## Calculated band gap and volume per atom of crystals that contain oxygen

In the table, 10 crystals that contain oxygen appear with their band gap and volume per atom. Each value was calculated with LDA in CP2K 2026.2.

```json
[
  {"crystal": "Sn6O", "structure": "P-31m", "band gap (eV)": 0.0, "volume per atom (Å³)": 23.1},
  {"crystal": "ZnCdC2O6", "structure": "R-3", "band gap (eV)": 3.3, "volume per atom (Å³)": 10.0},
  {"crystal": "CdNiO4", "structure": "Imma", "band gap (eV)": 0.0, "volume per atom (Å³)": 14.0},
  {"crystal": "Zn2CdSnO4", "structure": "P3m1", "band gap (eV)": 0.0, "volume per atom (Å³)": 13.9},
  {"crystal": "AlAgO2", "structure": "P4/mmm", "band gap (eV)": 0.0, "volume per atom (Å³)": 11.6},
  {"crystal": "KCdHCO3", "structure": "P-6m2", "band gap (eV)": 1.2, "volume per atom (Å³)": 12.7},
  {"crystal": "TiPb3O6", "structure": "P4/mmm", "band gap (eV)": 0.8, "volume per atom (Å³)": 13.0},
  {"crystal": "LaTiSnO6", "structure": "I-4", "band gap (eV)": 0.0, "volume per atom (Å³)": 13.1},
  {"crystal": "AlGaAg2O4", "structure": "P-3m1", "band gap (eV)": 1.1, "volume per atom (Å³)": 11.2},
  {"crystal": "MgHg3O4", "structure": "P3m1", "band gap (eV)": 0.0, "volume per atom (Å³)": 15.4}
]
```

When the crystals were compared by band gap and by volume per atom, a larger band gap was mostly matched by a smaller volume per atom. This did not hold for TiPb3O6 and AlAgO2. Although the band gap was larger for TiPb3O6 (0.8 eV) than for AlAgO2 (0.0 eV), the volume per atom of TiPb3O6 (13.0 Å³) was larger than that of AlAgO2 (11.6 Å³).